## Table of Fermi velocity, bulk modulus and Debye temperature for crystals of space group P4/mmm

This table summarises the Fermi velocity, bulk modulus and Debye temperature of 12 crystals of space group P4/mmm. Each value comes from an LDA calculation run in SIESTA.

```
crystal  mean Fermi velocity (×10⁵ m/s)  bulk modulus (GPa)  elastic Debye temperature (K)
HfNbC2                            7.058                 304                            665
CuIr                              3.593                 274                            314
HfTiC2                            5.273                 269                            672
Zr2CN                             8.077                 266                            743
ZnPd                             11.133                 191                            337
Zr2PC                             7.086                 188                            603
Al2NiCu                           9.540                 174                            523
TaNbGe2                           5.088                 166                            329
HfTaGe2                           5.109                 154                            304
ScAlAs2                           6.045                  91                            392
HgCdSe2                           5.789                  82                            228
HgCdTe2                           6.638                  67                            193
```

The bulk modulus and the Debye temperature broadly move together: crystals with a higher bulk modulus mostly show a higher Debye temperature. The tendency does not hold for CuIr and Zr2PC. The bulk modulus is 274 GPa for CuIr and 188 GPa for Zr2PC, while the Debye temperature is 314 K and 603 K respectively, so the Debye temperature of CuIr is lower. In terms of bulk modulus, the extremes are HfNbC2 (304 GPa) and HgCdTe2 (67 GPa). For ZnPd, the bulk modulus is 191 GPa and the Debye temperature 337 K. For Zr2PC, the figures are 188 GPa and 603 K, so a similar bulk modulus comes with a clearly different Debye temperature.